## Minimum direct gap, effective hole mass, shear modulus and Debye temperature of crystals that contain arsenic

For 14 crystals that contain arsenic, the table gives the minimum direct gap, effective hole mass, shear modulus and Debye temperature as calculated with r2SCAN in the unnamed code.

| crystal | minimum direct gap (eV) | hole mass (mₑ) | shear modulus (GPa) | elastic Debye temperature (K) |
|---|---|---|---|---|
| AlAs (zinc blende) | 2.631 | 0.3 | 45.0 | 406.05 |
| Al3As2P (Imm2) | 1.951 | 0.3 | 47.1 | 446.81 |
| Al2AsP (P-4m2) | 1.818 | 0.3 | 48.3 | 471.12 |
| Al5InAs6 (Pmm2) | 1.617 | 0.4 | 41.9 | 368.85 |
| LiGa3As2Se2 (P-4m2) | 1.225 | 0.3 | 29.4 | 290.13 |
| Al2SbAs (P-4m2) | 1.079 | 0.2 | 37.9 | 343.47 |
| Ba8As4H2O (I4/mmm) | 0.990 | 0.4 | 20.3 | 211.38 |
| Sr2ZnAsP (Cmc2_1) | 0.907 | 0.3 | 29.5 | 288.60 |
| RbSr2AsBr2 (P-6m2) | 0.863 | 0.9 | 14.1 | 192.43 |
| Al2B4Sb2As3P (Cm) | 0.745 | 0.3 | 74.8 | 506.20 |
| In3AsP2 (Imm2) | 0.679 | 0.1 | 32.5 | 283.13 |
| ZnGeAs2 (I-42d) | 0.604 | 0.1 | 43.9 | 336.48 |
| In3As2P (Imm2) | 0.368 | 0.1 | 30.6 | 264.83 |
| Ga3CuAs2Se2 (P-4m2) | 0.297 | 0.1 | 38.6 | 314.44 |

The shear modulus ranges from 14.1 GPa for RbSr2AsBr2 to 74.8 GPa for Al2B4Sb2As3P. In most cases, a crystal whose shear modulus is higher also has a higher Debye temperature. An exception: In3AsP2, with a higher shear modulus than LiGa3As2Se2 (32.5 GPa against 29.4 GPa), has a Debye temperature of 283.13 K, which is lower than the 290.13 K of LiGa3As2Se2. For the 6 crystals that contain aluminium, the shear modulus averages 49.2 GPa, compared with 29.9 GPa for all others.